# Zinc vacancies in crystals that contain oxygen: maximum shift of a host atom and outward shift of the neighbours

The table contains 10 zinc vacancies in crystals that contain oxygen together with their maximum shift of a host atom and outward shift of the neighbours, which were calculated with PBE in VASP 6.6.1.

| crystal | crystal structure | defect | max. shift of a host atom (Å) | mean outward shift of neighbours (Å) |
|---|---|---|---|---|
| Mg2ZnO3 | P-3m1 | Zn vacancy, cell of 23 atoms | 0.1 | 0.09 |
| ZnAu2SiO4 | P-3m1 | Zn vacancy, cell of 31 atoms | 0.1 | -0.01 |
| ZnCdSnO4 | Pmma | Zn vacancy, cell of 27 atoms | 0.1 | 0.09 |
| MgZnO2 | P4/mmm | Zn vacancy, +3% biaxial strain in the (001) plane, cell of 31 atoms | 0.2 | 0.16 |
| ZnBe3O4 | Amm2 | Zn vacancy, cell of 31 atoms | 0.2 | -0.01 |
| MgZn4O5 | R3m | Zn vacancy (site 1 of 4), cell of 29 atoms | 0.3 | 0.24 |
| MgZnCdO3 | P3m1 | Zn vacancy, cell of 23 atoms | 0.3 | 0.23 |
| Zn5CdO6 | P3m1 | Zn vacancy (site 3 of 5), cell of 35 atoms | 0.4 | 0.30 |
| MgZn3Cd2O6 | P3m1 | Zn vacancy (site 3 of 3), cell of 35 atoms | 0.6 | 0.52 |
| ZnCdO2 | Cm | Zn vacancy (site 3 of 3), cell of 35 atoms | 1.0 | 0.46 |

The 5 crystals that contain cadmium had a mean outward shift of the neighbours of 0.32 Å, while the mean for the remaining crystals was 0.09 Å. I found that a larger outward shift of the neighbours usually went together with a larger maximum shift of a host atom. The Zn vacancy in Mg2ZnO3 and the Zn vacancy in ZnBe3O4 went against this. With 0.09 Å, the Zn vacancy in Mg2ZnO3 had a larger outward shift of the neighbours than the Zn vacancy in ZnBe3O4, which had -0.01 Å. Even so, the maximum shift of a host atom of the Zn vacancy in Mg2ZnO3, 0.1 Å, was smaller than that of the Zn vacancy in ZnBe3O4, 0.2 Å.